This table gives mean nearest-neighbour distance, surface energy and density of states near the Fermi level for 10 films with (110) faces. None of these values are measured. They come from PBEsol calculations carried out in VASP.

```
crystal,crystal structure,film,mean nearest-neighbour distance (Å),surface energy (J/m²),DOS within 0.2 eV of the Fermi level (states/eV per atom)
HfTiN(110),Pmn2_1,8.0 Å,2.072,2.679,1.04
FeCu(110),P4/mmm,5.2 Å,2.437,2.232,1.09
AlNi(110),CsCl type,14.2 Å,2.451,1.841,0.50
TiFe(110),CsCl type,12.4 Å,2.469,2.835,0.70
ZrTiSi2(110),Pmn2_1,9.7 Å,2.503,2.093,0.56
NiPd(110),P4/mmm,9.4 Å,2.540,2.098,1.68
TiMo(110),CsCl type,11.1 Å,2.650,2.299,1.36
LiMg2Pt(110),Heusler,6.8 Å,2.689,1.129,0.45
YRh(110),CsCl type,4.8 Å,2.743,1.284,0.57
CdPtPb(110),half-Heusler,6.9 Å,2.764,0.805,0.55
```

NiPd(110) has the highest density of states near the Fermi level in the table (1.68 states/eV per atom), and LiMg2Pt(110) the lowest (0.45 states/eV per atom). Crystals with a higher density of states near the Fermi level mostly have a higher surface energy as well, though this is a tendency and not a strict rule.

The trend does not hold for NiPd(110) and TiFe(110). The density of states near the Fermi level is 1.68 states/eV per atom for NiPd(110) and 0.70 states/eV per atom for TiFe(110), while the surface energy is 2.098 J/m² and 2.835 J/m² respectively, so the surface energy of NiPd(110) is lower. Compare ZrTiSi2(110) and CdPtPb(110). Their densities of states near the Fermi level are almost equal, 0.56 states/eV per atom and 0.55 states/eV per atom, while the surface energy is 2.093 J/m² for ZrTiSi2(110) and 0.805 J/m² for CdPtPb(110).